Elastic constant C11 and Debye temperature across crystals of three elements, as calculated

Quantum ESPRESSO 7.5 calculations at the WC level supplied the elastic constant C11 and Debye temperature of the 13 crystals of three elements collected here.

```
crystal         structure  C11 (GPa)  elastic Debye temperature (K)
Sc3SnC              Pm-3m      240.9                          527.7
SrSnO3   cubic perovskite      307.8                          536.8
VFeSb        half-Heusler      307.9                          373.0
RbAlO2              Fd-3m      116.9                          437.0
KZnF3    cubic perovskite      135.6                          420.5
NaLiCl2            P4/mmm       51.7                          353.8
CsAlO2              Fd-3m      126.9                          405.0
LaRh3B              Pm-3m      319.3                          360.1
HfRh3B              Pm-3m      439.7                          422.3
KMgF3    cubic perovskite      136.0                          542.5
NbFeSb       half-Heusler      338.5                          404.4
TaFeSb       half-Heusler      353.9                          368.4
KCdF3    cubic perovskite      119.3                          301.7
```

Across the table, elastic constants C11 run from 51.7 GPa for NaLiCl2 to 439.7 GPa for HfRh3B. As far as this table goes, Debye temperature and elastic constant C11 appear unrelated. A close match in Debye temperature does not guarantee one in elastic constant C11. KZnF3 (420.5 K) and HfRh3B (422.3 K) show this, with elastic constants C11 of 135.6 GPa and 439.7 GPa. Replacing one element, step by step, by the one below it in the same group raises the elastic constant C11 throughout: VFeSb 307.9 GPa, NbFeSb 338.5 GPa, TaFeSb 353.9 GPa. Splitting the table helps: the 3 entries that contain iron average 333.4 GPa in elastic constant C11, the remaining ones 199.4 GPa.